Crystals that contain chlorine: effective electron mass and minimum direct gap

We calculated the effective electron mass and minimum direct gap of 7 crystals that contain chlorine. The method was optB88-vdW, and the program was CP2K. Before these calculations, all structures had been relaxed with r2SCAN. The mean atomic mass is not a calculated result. It follows directly from the chemical formula.

| crystal | structure | electron mass (mₑ) | minimum direct gap (eV) | mean atomic mass (u) |
|---|---|---|---|---|
| Cu4I3Cl | P-43m | 0.172 | 0.967 | 83.8 |
| K3Sb2Cl9 | P321 | 0.967 | 2.666 | 48.6 |
| Cs2Cd2Br3Cl3 | Pmm2 | 0.190 | 1.040 | 83.7 |
| Cs2Sn2Br3Cl3 | Pmm2 | 0.236 | 1.003 | 84.9 |
| Cs2Ba2Br3Cl3 | Pmm2 | 0.433 | 4.024 | 88.7 |
| Cs2Ca2Br3Cl3 | Pmm2 | 0.359 | 4.631 | 69.2 |
| Rb2CuSbCl6 | Fm-3m | 0.362 | 1.631 | 56.9 |

Sorting by effective electron mass roughly sorts the crystals by minimum direct gap as well. Where the effective electron mass is larger, the minimum direct gap is usually larger. K3Sb2Cl9 and Cs2Ca2Br3Cl3 run against this trend. K3Sb2Cl9 has the larger effective electron mass (0.967 mₑ against 0.359 mₑ). Yet its minimum direct gap is smaller, at 2.666 eV against 4.631 eV. Compare Cs2Ca2Br3Cl3 and Rb2CuSbCl6. Their effective electron masses are 0.359 mₑ and 0.362 mₑ, nearly equal. Their minimum direct gaps are 4.631 eV and 1.631 eV, clearly different. Of all crystals listed, K3Sb2Cl9 has the largest effective electron mass (0.967 mₑ). Cu4I3Cl has the smallest effective electron mass (0.172 mₑ).